Values of band gaps for crystals of space group I-4

The following 14 crystals of space group I-4 are shown with band gaps. The calculations used LDA and were run in GPAW 26.7.0. Before these calculations, all crystal structures had been relaxed with PBE. The mean atomic mass was not calculated with the other values. It is taken from the formula.

\begin{tabular}{lrr}
\hline
crystal & mean atomic mass (u) & band gap (eV) \\
\hline
SiCO4 & 17 & 6.722 \\
LiGeBO4 & 22 & 4.366 \\
TiSiO4 & 23 & 3.962 \\
SrCaZrHfO6 & 49 & 3.832 \\
ZrHfGe2O8 & 45 & 3.774 \\
SnSiO4 & 35 & 3.030 \\
HfSi4GeN8 & 34 & 2.308 \\
ZnAl2Se4 & 62 & 1.924 \\
K2CdSiSe4 & 67 & 1.723 \\
Hf5SiN8 & 74 & 1.701 \\
GaAuGeSe4 & 94 & 0.416 \\
AlGaCu2Se4 & 67 & 0.274 \\
Cu2HgSnSe4 & 95 & 0.000 \\
Cu2GePbSe4 & 90 & 0.000 \\
\hline
\end{tabular}

Most pairs of crystals follow one pattern. The one with the larger band gap has the lower mean atomic mass. This does not hold for SrCaZrHfO6 and HfSi4GeN8. SrCaZrHfO6 has the larger band gap of the two, 3.832 eV against 2.308 eV. Its mean atomic mass of 49 u is higher than the 34 u of HfSi4GeN8. The 6 crystals that contain oxygen have a mean band gap of 4.281 eV. The rest average 1.043 eV.